Calculated basal-plane phonon-limited resistivity at 300 K and volume per atom of crystals of space group R-3c

The following basal-plane phonon-limited resistivity at 300 K and volume per atom of 6 crystals of space group R-3c come from calculations I ran in the unnamed plane-wave code with r2SCAN. The mean atomic mass column comes from the formula alone, not from the calculations.

| crystal | basal-plane phonon-limited resistivity at 300 K (μΩ cm) | mean atomic mass (u) | volume per atom (Å³) |
|---|---|---|---|
| Zr3C | 116 | 71.42 | 19.1 |
| Zr3N | 82 | 71.92 | 18.2 |
| NbAl5 | 15 | 37.97 | 16.1 |
| TiAl5 | 33 | 30.46 | 15.9 |
| Al5Mo | 21 | 38.48 | 15.2 |
| Al5W | 18 | 53.12 | 15.1 |

At the top end of basal-plane phonon-limited resistivity at 300 K is Zr3C with 116 μΩ cm. At the bottom end is NbAl5 with 15 μΩ cm. On the whole, the basal-plane phonon-limited resistivity at 300 K rises with the volume per atom, though not for every pair. NbAl5 and Al5Mo go against this: NbAl5 has the larger volume per atom of the two (16.1 Å³ against 15.2 Å³), yet its basal-plane phonon-limited resistivity at 300 K is lower (15 μΩ cm against 21 μΩ cm).